# Distance to the site's neighbours, change in volume per atom and substitution energy of point defects in crystals that contain germanium from calculation

All values of distance to the site's neighbours, change in volume per atom and substitution energy in the table refer to 10 point defects in crystals that contain germanium and were computed with GPAW 26.7.0 at the PBEsol level.

| crystal | crystal structure | defect | mean distance to neighbours (Å) | change in volume (%) | substitution energy (eV) |
|---|---|---|---|---|---|
| Ge3N4 | P6_3/m | Si-doped, cell of 28 atoms | 1.7562 | -1.4 | -2.3 |
| Sr3Ge2As4 | P2_1/c | S-doped, cell of 36 atoms | 2.4748 | -0.8 | -1.0 |
| Si2GeC | P3m1 | Al-doped, cell of 36 atoms | 1.9558 | -1.0 | -0.2 |
| GePb | P3m1 | Bi-doped, cell of 24 atoms | 3.5566 | -0.3 | 0.2 |
| GeSeS | I2_12_12_1 | Ga-doped, cell of 36 atoms | 2.3587 | -1.5 | 0.2 |
| SiGe3 | P3m1 | P-doped, cell of 36 atoms | 2.3661 | -0.4 | 0.3 |
| Si4Ge3C | R3m | Co-doped, +3% biaxial strain in the (111) plane, cell of 32 atoms | 1.9265 | -0.2 | 0.5 |
| Si5Ge3 | P3m1 | B-doped, cell of 32 atoms | 2.1252 | -2.7 | 0.8 |
| Si3Ge | P-6m2 | B-doped, cell of 32 atoms | 2.1101 | -2.9 | 0.8 |
| SiGe | P6_3mc | Bi-doped, cell of 32 atoms | 2.6575 | 2.1 | 1.4 |

The data do not reveal a clear dependence of the distance to the site's neighbours on the substitution energy.